Densities of states near the Fermi level of crystals that contain tellurium

This table holds calculated densities of states near the Fermi level for 10 crystals that contain tellurium. The method was LDA (VWN), run in FLEUR. Structural relaxation was done first, with rev-vdW-DF2, not with the method used for the values here. Unlike the other values, the mean atomic mass is simply worked out from the formula.

| crystal | structure | DOS within 0.2 eV of the Fermi level (states/eV per atom) | mean atomic mass (u) |
|---|---|---|---|
| ReMoTe4 | P-6m2 | 0.67 | 132 |
| Pt2Te2SeS | Pm | 0.33 | 126 |
| MoSn2Te6 | C2/m | 0.63 | 122 |
| Zr2Pb2Te3Se3 | Amm2 | 0.23 | 122 |
| GaGe2BiTe5 | R3m | 0.31 | 118 |
| ZrMoTe4 | P-6m2 | 0.34 | 116 |
| Zr3Te4 | R-3m | 0.76 | 112 |
| MnTe2 | CdI2 type | 0.77 | 103 |
| MnTe2 | P6_3/mmc | 0.88 | 103 |
| NbTeSe | P6_3mc | 1.02 | 100 |

- The highest density of states near the Fermi level belongs to NbTeSe, with 1.02 states/eV per atom. The lowest density of states near the Fermi level belongs to Zr2Pb2Te3Se3, with 0.23 states/eV per atom.
- Crystals with a higher mean atomic mass tend to have a lower density of states near the Fermi level. The rule is not strict.
- Compare ReMoTe4 and GaGe2BiTe5. ReMoTe4 has the higher mean atomic mass, 132 u against 118 u. But its density of states near the Fermi level, 0.67 states/eV per atom, is higher than the 0.31 states/eV per atom of GaGe2BiTe5.

Bear in mind that some of these crystals exist only on paper. Calculations of this kind cannot show which ones can be made.